What follows is a table of formation energy, density and mean nearest-neighbour distance for 21 crystals of space group Cm, computed with the unnamed plane-wave code at the PBEsol level. The mean atomic mass listed here follows from the formula and is therefore independent of the calculations.

| crystal | formation energy (eV/atom) | density (g/cm³) | mean atomic mass (u) | mean nearest-neighbour distance (Å) |
|---|---|---|---|---|
| Si2Ge2PbC | 0.459 | 5.9 | 70.1 | 2.211 |
| Si3Pb2 | 0.368 | 6.1 | 99.7 | 2.498 |
| Si8Sn3C | 0.155 | 3.9 | 49.4 | 2.223 |
| HfSi2Ge3 | 0.032 | 6.3 | 75.4 | 2.442 |
| Ta4Co6CuAg | −0.032 | 13.4 | 104.1 | 2.451 |
| ZrHf3Cu2 | −0.079 | 11.4 | 125.6 | 2.616 |
| Ge2BiSb3Te5Se3 | −0.082 | 6.3 | 113.9 | 2.732 |
| Ga6Sb3As2P | −0.182 | 5.3 | 80.4 | 2.469 |
| SnPBr | −0.198 | 4.6 | 76.5 | 2.617 |
| Co2SbAs | −0.254 | 8.9 | 78.6 | 2.355 |
| Ga4SbP3 | −0.289 | 4.7 | 61.7 | 2.381 |
| ZnCd2Hg3Te3S3 | −0.298 | 6.7 | 114.2 | 2.519 |
| Ta3WSi4Ge4 | −0.353 | 10.5 | 94.1 | 2.672 |
| Y2Al3SiSn | −0.508 | 4.7 | 57.9 | 2.729 |
| Cd10Se9S | −0.572 | 5.6 | 93.3 | 2.609 |
| ZnCdSe2 | −0.601 | 5.5 | 83.9 | 2.491 |
| Y3AlGa2In2N8 | −0.734 | 6.7 | 48.4 | 2.185 |
| Al5In3N8 | −0.839 | 5.0 | 37.0 | 1.936 |
| Mg2Zn3CdO6 | −1.769 | 5.0 | 37.8 | 1.979 |
| Lu2AlGaO6 | −2.875 | 7.5 | 54.3 | 1.957 |
| Ca3NbVO8 | −2.899 | 3.7 | 30.2 | 1.886 |

Looking at the mean atomic mass and the mean nearest-neighbour distance side by side, the two tend to increase together: a higher mean atomic mass mostly comes with a larger mean nearest-neighbour distance. Set against Y2Al3SiSn, Ta4Co6CuAg breaks the pattern: with 104.1 u its mean atomic mass is higher than the 57.9 u of Y2Al3SiSn, but with 2.451 Å its mean nearest-neighbour distance is smaller than the 2.729 Å of Y2Al3SiSn. The mean nearest-neighbour distance ranges from 1.886 Å for Ca3NbVO8 up to 2.732 Å for Ge2BiSb3Te5Se3.